**Table of maximum atomic spin moment, maximum shift of a host atom, outward shift of the neighbours and gap between filled and empty levels for point defects in crystals that contain lutetium**

The following 11 point defects in crystals that contain lutetium are shown with maximum atomic spin moment, maximum shift of a host atom, outward shift of the neighbours and gap between filled and empty levels. The calculations used PBEsol and were run in the unnamed code.

```
crystal    crystal structure                                      defect  max. spin moment of an atom (μB)  max. shift of a host atom (Å)  mean outward shift of neighbours (Å)  gap between filled and empty levels (eV)
LaLuY2O6                  Pm   Y vacancy (4-fold site), cell of 29 atoms                              0.48                           1.14                                  0.39                                     0.000
Lu3GaO6                  R-3  Ga vacancy (site 2 of 2), cell of 39 atoms                              0.23                           0.18                                  0.17                                     0.000
LuYSi2O7                  C2                Si vacancy, cell of 32 atoms                              0.87                           0.64                                  0.18                                     0.201
La2LuYO6                  Pm  La vacancy (site 1 of 2), cell of 29 atoms                              0.45                           0.76                                  0.25                                     0.033
Lu2Si2O7            P4_12_12                Si vacancy, cell of 43 atoms                              0.69                           1.53                                 −0.24                                     0.690
Lu2O3                   Ia-3  Lu vacancy (site 2 of 2), cell of 39 atoms                              0.17                           0.32                                  0.30                                     0.000
LuInAsCl                   –         Cl vacancy, sheet, cell of 35 atoms                              0.04                           0.02                                  0.02                                     0.300
LuScSi2O7                 C2                Si vacancy, cell of 32 atoms                              0.90                           0.62                                  0.14                                     0.124
LuGaO3                    Cm  Lu vacancy (6-fold site), cell of 29 atoms                              0.40                           0.37                                  0.20                                     0.000
LuAsO4              I4_1/amd                As vacancy, cell of 47 atoms                              0.27                           1.82                                 −0.44                                     0.704
Lu2NbVO8                 I-4  Lu vacancy (site 1 of 2), cell of 23 atoms                              0.26                           0.26                                  0.13                                     0.000
```

Where the gap between filled and empty levels is larger, the outward shift of the neighbours is mostly smaller. Compare the Si vacancy in LuYSi2O7 and the Lu vacancy in Lu2NbVO8. The gap between filled and empty levels is larger for the Si vacancy in LuYSi2O7 (0.201 eV) than for the Lu vacancy in Lu2NbVO8 (0.000 eV). The outward shift of the neighbours is larger for the Si vacancy in LuYSi2O7 (0.18 Å) than for the Lu vacancy in Lu2NbVO8 (0.13 Å).